**Table of volume per atom, minimum direct gap and effective hole mass for crystals that contain niobium**

For 10 crystals that contain niobium I ran PBE calculations in VASP to get the volume per atom, minimum direct gap and effective hole mass. The values are in the table. I took the mean atomic mass from the formula, not from the calculations.

```
crystal    structure  mean atomic mass (u)  volume per atom (Å³)  minimum direct gap (eV)  hole mass (mₑ)
TaNbH2O6          R3                  37.2                  9.21                    2.954             1.0
NbAlO4        P2_1/c                  30.6                  9.64                    2.163             1.6
ScNbSi2O8      I-4m2                  26.8                 10.65                    3.018             2.6
MgNb2O6         Cmmm                  34.0                 11.73                    2.294             2.3
K3TaNb2O9       P4mm                  41.9                 13.28                    2.340             1.8
Y3NbO7          Cmmm                  42.9                 13.65                    2.787             1.5
K2NbAgS4        Fddd                  50.9                 29.00                    2.178             1.5
NbVS5         Pmn2_1                  43.4                 30.53                    0.667             1.2
TaNbSe5           Cm                  95.5                 32.16                    0.687             1.1
TaNbSe5       Pmn2_1                  95.5                 37.06                    0.673             0.7
```

As a rough rule, a larger volume per atom comes with a smaller minimum direct gap in these crystals. Y3NbO7 and NbAlO4 do not fit the trend: volume per atom 13.65 Å³ against 9.64 Å³, yet minimum direct gap 2.787 eV against 2.163 eV, so the minimum direct gap of Y3NbO7 is larger.

I expect the PBE volumes to be slightly too large and the densities slightly too low. These calculations don't tell me whether all of these crystals can actually be made. Some exist only on paper.